We collect here the longitudinal speed of sound and mean nearest-neighbour distance of 8 crystals that contain cobalt. Each value was computed with r2SCAN+rVV10 using the unnamed plane-wave code.

```
crystal,structure,longitudinal speed of sound (km/s),mean nearest-neighbour distance (Å)
TiCo,CsCl type,6.534,2.580
Co3W,Cu3Au type,6.280,2.514
FeCo3,Cu3Au type,5.864,2.492
NbCo2,cubic Laves,6.804,2.489
FeCo,CsCl type,6.541,2.449
Li2MnCoP2,P-4m2,6.292,2.335
MgCoO3,R-3,8.271,1.883
Be3CoO4,I-42m,9.389,1.691
```

In most cases, a higher longitudinal speed of sound goes with a smaller mean nearest-neighbour distance. TiCo runs against this tendency when compared with FeCo3. Its longitudinal speed of sound is higher, with 6.534 km/s as opposed to 5.864 km/s. Its mean nearest-neighbour distance, however, is larger, with 2.580 Å as opposed to 2.492 Å. The tendency also fails for NbCo2 and Li2MnCoP2. Of the two, NbCo2 has the higher longitudinal speed of sound, at 6.804 km/s, while Li2MnCoP2 has 6.292 km/s. The mean nearest-neighbour distance of NbCo2, at 2.489 Å, is larger than that of Li2MnCoP2, at 2.335 Å. Be3CoO4 shows the highest longitudinal speed of sound in the table, with 9.389 km/s. FeCo3 lies at the other end, with 5.864 km/s.